Calculated values (HSE06@PBE, GPAW) of the minimum direct gaps are tabulated for 14 crystals that contain sodium. The crystal structures had been relaxed beforehand with r2SCAN. Unlike the other columns, the mean atomic mass is fixed by the formula. These results do not establish that every crystal listed can be made. Some have been described only on paper.

| crystal | structure | minimum direct gap (eV) | mean atomic mass (u) |
|---|---|---|---|
| NaYS2 | R-3m | 4.26 | 44 |
| NaGeI3 | R3m | 1.45 | 95 |
| Na4Ag4Te2SeS | I4mm | 0.94 | 74 |
| Cs3NaH4 | Pmmm | 2.56 | 53 |
| NaAuTe4 | P2/c | 1.35 | 122 |
| KNaSe | half-Heusler | 2.89 | 47 |
| K3NaTe2O6 | P-3 | 5.08 | 41 |
| NaLaSn2O6 | Imm2 | 3.83 | 50 |
| K3NaSe2O6 | P-3 | 6.07 | 33 |
| NaLiSn4Cl10 | I422 | 3.70 | 54 |
| NaMgF3 | Cmcm | 9.18 | 21 |
| KNaBeF4 | P6_3 | 8.54 | 21 |
| NaNbO3 | R-3 | 6.10 | 33 |
| NaLiY2Se4 | Cm | 2.49 | 65 |

- Of all entries, the minimum direct gap is largest for NaMgF3, at 9.18 eV, and smallest for Na4Ag4Te2SeS, at 0.94 eV.
- The mean atomic mass and the minimum direct gap tend to move in opposite directions.
- NaGeI3 and Na4Ag4Te2SeS run against this. NaGeI3 has the higher mean atomic mass (95 u against 74 u), but its minimum direct gap, 1.45 eV, is larger than the 0.94 eV of Na4Ag4Te2SeS.